# Point defects in crystals that contain tantalum: maximum gap near the Fermi level and maximum atomic spin moment

We ran WC calculations in SIESTA for 9 point defects in crystals that contain tantalum. The table shows the resulting maximum gap near the Fermi level and maximum atomic spin moment. The relaxed structures come from PBEsol.

```
crystal    crystal structure                                      defect  max. gap near the Fermi level (eV)  max. spin moment of an atom (μB)
TaFePb2O6              Fm-3m                  Zr-doped, cell of 40 atoms                                0.35                              3.88
MgTa2O6               Pmn2_1                   P-doped, cell of 36 atoms                                1.39                              0.53
LaTaO4                P2_1/c                Ta vacancy, cell of 23 atoms                                2.39                              0.37
CaZrTa2O8                 C2                  Mo-doped, cell of 24 atoms                                2.11                              0.73
Li2TaNbO6                 R3                Ta vacancy, cell of 39 atoms                                1.99                              1.00
Ba2LaTaO6                R-3                  Hf-doped, cell of 40 atoms                                3.59                              0.12
TaBO4               I4_1/amd                  Mo-doped, cell of 36 atoms                                1.64                              0.72
Li5TaO5                 C2/m  Li vacancy (site 1 of 3), cell of 32 atoms                                3.80                              0.13
LiTaO3                   R3c         Ta-on-Li antisite, cell of 40 atoms                                2.60                              0.73
```

The maximum gap near the Fermi level and the maximum atomic spin moment mostly run against each other: a larger maximum gap near the Fermi level usually means a smaller maximum atomic spin moment. The trend fails for Mo-doped CaZrTa2O8 and P-doped MgTa2O6. Mo-doped CaZrTa2O8 has the larger maximum gap near the Fermi level of the two, 2.11 eV against 1.39 eV. Still, its maximum atomic spin moment is larger, at 0.73 μB against 0.53 μB. Across the table, the maximum gap near the Fermi level ranges from 0.35 eV for Zr-doped TaFePb2O6 to 3.80 eV for the Li vacancy in Li5TaO5.